The density and mean nearest-neighbour distance of 10 crystals that contain silver were calculated with EAM in LAMMPS and are gathered in the table that follows. The column of mean atomic masses is derived from the formulas and is independent of the calculations.

| crystal | structure | mean atomic mass (u) | density (g/cm³) | mean nearest-neighbour distance (Å) |
|---|---|---|---|---|
| AgPb3 | I4/mmm | 182.37 | 11.31 | 3.355 |
| AgAuPt3 | P-1 | 178.02 | 19.17 | 2.758 |
| CuAg6Pt7 | Amm2 | 148.31 | 15.98 | 2.713 |
| FeAg | R-3m | 81.86 | 9.11 | 2.757 |
| MgAg2 | P6_3/mmc | 80.02 | 6.82 | 2.876 |
| Co2Ag | I4/mcm | 75.25 | 8.64 | 2.406 |
| NiCu2Ag | R3m | 73.41 | 9.13 | 2.570 |
| TiAl2Ag | P3m1 | 52.43 | 5.02 | 2.875 |
| Al3CuAg | R3m | 50.47 | 5.29 | 2.756 |
| Al3Ag | Pmmm | 47.20 | 4.70 | 2.852 |

Plotted against each other, the mean nearest-neighbour distance and the mean atomic mass of these crystals scatter without a clear trend. Although AgAuPt3 and FeAg are almost equal in mean nearest-neighbour distance (2.758 Å and 2.757 Å), they differ markedly in mean atomic mass (178.02 u and 81.86 u).